**Results for nitrogen vacancies: outward shift of the neighbours, defect formation energy and maximum shift of a host atom**

This table collects the outward shift of the neighbours, defect formation energy and maximum shift of a host atom of 9 nitrogen vacancies. Each value was calculated in the unnamed code with r2SCAN.

```
crystal     crystal structure                                                                              defect  mean outward shift of neighbours (Å)  defect formation energy (eV)  max. shift of a host atom (Å)
AlIn5Sb4N2                 Pm                                           N vacancy (site 1 of 2), cell of 23 atoms                                −0.089                          0.14                           0.35
HfMoN2                  P-6m2                                                         N vacancy, cell of 35 atoms                                −0.011                          0.84                           0.14
Ti3Nb2CN4                  Cm                                           N vacancy (site 4 of 4), cell of 29 atoms                                 0.083                          2.64                           0.12
ZrTi2N3                I4/mmm                                 N vacancy (next to 5 Ti and 1 Zr), cell of 29 atoms                                 0.096                          3.26                           0.11
Si3GeSn2N8                 Pm                                           N vacancy (site 3 of 8), cell of 27 atoms                                 0.017                          3.76                           0.17
Ga3AlN4                  P3m1                                           N vacancy (site 3 of 4), cell of 31 atoms                                −0.066                          4.03                           0.07
Sc3AlN4                I4/mmm                                 N vacancy (next to 1 Al and 5 Sc), cell of 31 atoms                                 0.061                          4.20                           0.11
Sc2InN3                 P-3m1  N vacancy (next to 6 Sc), +3% biaxial strain in the (0001) plane, cell of 23 atoms                                 0.071                          4.68                           0.07
Sc4InN3              P6_3/mmc                                           N vacancy (site 2 of 2), cell of 47 atoms                                 0.087                          4.90                           0.10
```

A crystal with a higher defect formation energy usually has a smaller maximum shift of a host atom, with some exceptions. The trend does not hold for the N vacancy in Si3GeSn2N8 and the N vacancy in Ti3Nb2CN4. Although the defect formation energy of the N vacancy in Si3GeSn2N8 is higher, at 3.76 eV compared with 2.64 eV, its maximum shift of a host atom is larger: 0.17 Å against 0.12 Å. Only neutral defects are considered, and their energies assume atoms exchanged with the pure elements.